## Computed density, formation energy and mean nearest-neighbour distance for crystals of space group R3

This entry collects 16 crystals of space group R3. For each one I list the density, formation energy and mean nearest-neighbour distance, calculated in GPAW 26.7.0 at the PBE level.

| crystal | density (g/cm³) | formation energy (eV/atom) | mean nearest-neighbour distance (Å) |
|---|---|---|---|
| Ta3ZnMo3Ge | 12.400 | -0.101 | 2.5871 |
| ZrHfMo4N6 | 9.526 | -0.730 | 2.2060 |
| Fe4Te7S | 8.081 | -0.138 | 2.5226 |
| Hf2MnZnO6 | 7.807 | -2.529 | 2.0662 |
| Zn2GePbO6 | 7.408 | -1.246 | 1.9823 |
| CoNi2WO6 | 7.240 | -1.197 | 1.9555 |
| ScAl2BiO6 | 6.224 | -2.575 | 1.9752 |
| Na2TaNbO6 | 5.641 | -2.577 | 2.0213 |
| In6SbAs4P | 5.288 | -0.213 | 2.6517 |
| Mg2SiSnO6 | 4.691 | -2.330 | 1.9011 |
| Zr3Si3N8 | 4.640 | -1.052 | 1.8162 |
| Ba2SrAl3Ge3H3 | 4.347 | -0.509 | 2.1568 |
| Li2NbSbS6 | 3.469 | -0.640 | 2.4181 |
| Cu3PO4F3 | 3.423 | -1.318 | 1.7377 |
| ScAl2GaS6 | 3.178 | -1.098 | 2.4220 |
| NaLiNbVS6 | 2.621 | -0.922 | 2.3628 |

The mean nearest-neighbour distance runs from 1.7377 Å for Cu3PO4F3 up to 2.6517 Å for In6SbAs4P. On the whole the formation energy goes up with the mean nearest-neighbour distance, with some exceptions. Compare Hf2MnZnO6 and Zr3Si3N8. The mean nearest-neighbour distance of Hf2MnZnO6 is larger (2.0662 Å against 1.8162 Å), and still its formation energy is lower (-2.529 eV/atom against -1.052 eV/atom). Na2TaNbO6 and Cu3PO4F3 likewise do not fit. I get a larger mean nearest-neighbour distance for Na2TaNbO6 (2.0213 Å) than for Cu3PO4F3 (1.7377 Å), and still the formation energy of Na2TaNbO6 (-2.577 eV/atom) is lower than that of Cu3PO4F3 (-1.318 eV/atom). Zn2GePbO6 and ScAl2BiO6 have nearly the same mean nearest-neighbour distance (1.9823 Å and 1.9752 Å), but clearly different formation energies (-1.246 eV/atom and -2.575 eV/atom).